Below are 12 crystals of three elements with their Young's modulus and mean nearest-neighbour distance, all computed with PET-MAD-S 1.6 using UPET.

```
crystal                Young's modulus (GPa)  mean nearest-neighbour distance (Å)
GeSnO4 (I4_1/a)                          161                                 1.83
Cd2SeS (P3m1)                             42                                 2.57
TaMo2N3 (P6_3/mmc)                       442                                 2.19
Hf4AlGa (P4/mcc)                         140                                 2.78
InIrAs (half-Heusler)                     44                                 2.67
Mg3GaP (Pm-3m)                            53                                 2.62
AlWN2 (P6_3/mmc)                         474                                 2.08
WMo2C3 (R32)                             440                                 2.20
LuYF6 (P2/m)                             105                                 2.22
HfGeN2 (C2/m)                            198                                 2.01
AgBO2 (I-42d)                            225                                 1.72
TaVS5 (P2/m)                              61                                 2.28
```

No crystal in the table exceeds AlWN2 in Young's modulus (474 GPa), and none falls below Cd2SeS (42 GPa). A larger mean nearest-neighbour distance generally goes with a lower Young's modulus here, though not in every case. The tendency fails for TaMo2N3 compared with GeSnO4. Its mean nearest-neighbour distance is larger (2.19 Å against 1.83 Å), but its Young's modulus is higher (442 GPa against 161 GPa). Hf4AlGa is another exception: its mean nearest-neighbour distance is larger than that of Cd2SeS (2.78 Å against 2.57 Å), yet its Young's modulus, 140 GPa, is higher than the 42 GPa of Cd2SeS. Although WMo2C3 and LuYF6 almost match in mean nearest-neighbour distance, at 2.20 Å and 2.22 Å, their Young's moduli differ clearly, at 440 GPa and 105 GPa.